### Crystals of space group Pnma and their calculated volume per atom and band gap

VASP calculations at the rVV10 level were carried out for 8 crystals of space group Pnma, and the resulting volume per atom and band gap are tabulated below. No calculation is required for the mean atomic mass, which is determined by the formula.

```
crystal  mean atomic mass (u)  volume per atom (Å³)  band gap (eV)
SnS                        75                  26.0           0.96
GeSe                       76                  25.0           0.83
WS2                        83                  19.1           0.00
Sb2Se3                     96                  29.0           0.73
VCoSi                      46                  12.2           0.00
RuGe                       87                  15.5           0.00
Se2C                       57                  28.2           1.69
ZrTe                      109                  25.5           0.00
```

Where the volume per atom is larger, the band gap is, as a rule, larger too. Against this trend, the band gap of Sb2Se3 (0.73 eV) is smaller than that of SnS (0.96 eV), even though the volume per atom of Sb2Se3 (29.0 Å³) is larger than that of SnS (26.0 Å³).